Computed volume per atom and density of states near the Fermi level of crystals that contain copper

I calculated the volume per atom and density of states near the Fermi level of 6 crystals that contain copper with PBE+D3(BJ) in CP2K 2026.2. The results are in the table. The mean atomic mass in the table is not a calculated result. It follows from the formula.

```
crystal	structure	volume per atom (Å³)	mean atomic mass (u)	DOS within 0.2 eV of the Fermi level (states/eV per atom)
Cu2HN	R3m	9.6	36	0.16
MgZnCu	Imma	14.7	51	0.23
InCu6Sn	P4/mmm	14.1	77	0.29
CuAu	P4/mmm	14.4	130	0.31
Cu2AsBr	P3m1	20.2	70	0.34
Cu2PI	P3m1	21.6	71	0.65
```

- Of the crystals in the table, Cu2PI has the highest density of states near the Fermi level, 0.65 states/eV per atom, and Cu2HN the lowest density of states near the Fermi level, 0.16 states/eV per atom.
- On the whole, the density of states near the Fermi level is higher where the volume per atom is larger.
- MgZnCu and InCu6Sn go against this. The volume per atom of MgZnCu is larger (14.7 Å³ against 14.1 Å³), but its density of states near the Fermi level is lower (0.23 states/eV per atom against 0.29 states/eV per atom).